In the following table you will find 10 point defects in crystals that contain oxygen together with their maximum atomic spin moment and maximum gap near the Fermi level. All of these numbers were calculated with LDA in GPAW 26.7.0. The crystal structures used here had already been relaxed with r2SCAN.

| crystal | crystal structure | defect | max. spin moment of an atom (μB) | max. gap near the Fermi level (eV) |
|---|---|---|---|---|
| ZrHfGe2O8 | I-4 | F interstitial, cell of 25 atoms | 0.19 | 3.4 |
| WO3 | P4/ncc | 8.33% N | 0.21 | 0.3 |
| LiIO3 | P6_3 | W-doped, cell of 30 atoms | 0.15 | 3.3 |
| SiO2 | I-42d | Ga-doped, cell of 48 atoms | 0.08 | 6.3 |
| Cs3TaO8 | I-42m | Cl-doped, cell of 24 atoms | 0.30 | 2.0 |
| GeO2 | P4_12_12 | In-doped, cell of 24 atoms | 0.28 | 2.4 |
| SrTa2O6 | P4/mmm | Sr interstitial, cell of 37 atoms | 0.00 | 2.4 |
| Y2TaNbO8 | C2 | Hf-doped, cell of 24 atoms | 0.58 | 3.3 |
| SiCO4 | P2_1 | Ga-doped, cell of 24 atoms | 0.29 | 4.9 |
| Sc2Si2O7 | C2/m | Sc vacancy, cell of 32 atoms | 0.34 | 4.2 |

If I sort the crystals by maximum atomic spin moment, the maximum gaps near the Fermi level show no clear pattern along the list. The maximum atomic spin moment ranges from 0.00 μB for the Sr interstitial in SrTa2O6 to 0.58 μB for Hf-doped Y2TaNbO8.